This table summarizes maximum atomic spin moment and formation energy of 9 crystals of space group P-4m2, as computed at the PBE+U level with VASP.

| crystal | max. spin moment of an atom (μB) | formation energy (eV/atom) |
|---|---|---|
| LiEu2Sn7 | 6.8 | -0.302 |
| MnCr8Co3O16 | 4.5 | -2.183 |
| Cr3Ni9O16 | 2.0 | -1.409 |
| Gd2In5Au3 | 7.0 | -0.311 |
| Ni9Cu3O16 | 2.0 | -1.000 |
| Mn9Co3O16 | 4.5 | -1.875 |
| Mn8ZnCo3O16 | 3.9 | -1.857 |
| MgCr8Fe3O16 | 3.7 | -2.289 |
| ZnCo2Ni9O16 | 3.0 | -1.164 |

We see no systematic dependence of maximum atomic spin moment on formation energy here. Among the 3 crystals that contain nickel, the mean maximum atomic spin moment is 2.3 μB. For all others it is 5.1 μB.